Calculations with optB88-vdW in VASP provided the volume per atom, band gap and density of 12 crystals that contain lead, which are presented in the following table. The mean atomic mass is determined by the formula of each crystal and is therefore independent of the calculations.

| crystal | structure | volume per atom (Å³) | band gap (eV) | mean atomic mass (u) | density (g/cm³) |
|---|---|---|---|---|---|
| PbO2 | Pbcn | 14.2 | 0.000 | 79.7 | 9.334 |
| AlSiPbH | P3m1 | 19.1 | 0.000 | 65.8 | 5.725 |
| PbB2C2 | I4/mcm | 12.4 | 0.000 | 50.6 | 6.764 |
| Ca3PbO | Pm-3m | 22.5 | 0.000 | 68.7 | 5.059 |
| SnPbC2 | P-4m2 | 17.7 | 0.000 | 87.5 | 8.190 |
| MgPb3 | Cu3Au type | 29.3 | 0.000 | 161.5 | 9.164 |
| GePb4C3 | P3m1 | 22.7 | 0.000 | 117.2 | 8.565 |
| Pb2SeS | R-3m | 28.2 | 0.443 | 131.4 | 7.737 |
| Pb2TeS | R-3m | 30.8 | 0.656 | 143.5 | 7.740 |
| PbTe | rock salt | 35.2 | 0.838 | 167.4 | 7.906 |
| SiPbC2 | P-4m2 | 14.1 | 0.878 | 64.8 | 7.624 |
| SnPbO3 | cubic perovskite | 13.8 | 1.189 | 74.8 | 8.985 |

In the majority of cases, the crystals of higher mean atomic mass are also those of larger volume per atom. One departure from the trend concerns PbO2 and AlSiPbH. With 79.7 u against 65.8 u, PbO2 has the higher mean atomic mass, but its volume per atom (14.2 Å³) is smaller than that of AlSiPbH (19.1 Å³). Crystals that contain carbon, 4 in number, show a mean volume per atom of 16.7 Å³, while the others show 24.1 Å³. With a volume per atom of 35.2 Å³, PbTe stands at the top of the set. PbB2C2 stands at the bottom, with 12.4 Å³.